Density of states near the Fermi level, Fermi velocity, formation energy and lattice parameter a in crystals of space group P6/mmm, computed values

Here you find calculated density of states near the Fermi level, Fermi velocity, formation energy and lattice parameter a for 6 crystals of space group P6/mmm. The method is LDA, and the program is the unnamed code.

```
crystal  DOS within 0.2 eV of the Fermi level (states/eV per atom)  mean Fermi velocity (×10⁵ m/s)  formation energy (eV/atom)  a (Å)
LaZn2                                                        0.791                           4.238                       -0.32  4.536
ThCu2                                                        0.697                           4.188                       -0.17  4.288
ThAu2                                                        0.609                           4.810                       -0.75  4.712
CaZn2                                                        0.652                           6.112                       -0.28  4.342
CeZn2                                                        1.909                           1.908                       -0.23  4.547
ThNi2                                                        1.065                           3.015                       -0.41  4.017
```

The density of states near the Fermi level spans from 0.609 states/eV per atom for ThAu2 to 1.909 states/eV per atom for CeZn2. Compare the density of states near the Fermi level and Fermi velocity columns. Mostly, where the density of states near the Fermi level is higher, the Fermi velocity is lower. Take LaZn2 and ThCu2. The density of states near the Fermi level of LaZn2 is higher (0.791 states/eV per atom vs. 0.697 states/eV per atom), but its Fermi velocity is higher (4.238 ×10⁵ m/s vs. 4.188 ×10⁵ m/s). This goes against the trend.